For 6 films that contain potassium, the electron affinity, band gap and ionisation energy were calculated with PBEsol, using VASP 6.6.1. The results are given in the table below. All calculations used structures that had been relaxed beforehand with PBE.

```
crystal       crystal structure    film  electron affinity (eV)  band gap (eV)  ionisation energy (eV)
KClO3(100)                 Pnma  20.7 Å                     1.2            5.3                   6.529
KBr(001)              rock salt  10.1 Å                     1.7            4.2                   5.899
RbKIBr(110)              P4/mmm  14.1 Å                     1.9            3.9                   5.803
KYS2(11-20)                R-3m   6.1 Å                     2.5            1.8                   4.299
KTiS2(11-20)               R-3m   3.7 Å                     3.1            0.2                   3.382
K2PtCl6(111)              Fm-3m  17.3 Å                     4.9            1.8                   6.688
```

In most cases, a larger electron affinity goes together with a smaller band gap. One exception: K2PtCl6(111) has a larger electron affinity than KTiS2(11-20) (4.9 eV against 3.1 eV), while the band gap of K2PtCl6(111) is larger (1.8 eV against 0.2 eV). Of the crystals in the table, K2PtCl6(111) has the largest electron affinity, at 4.9 eV, and KClO3(100) has the smallest, at 1.2 eV.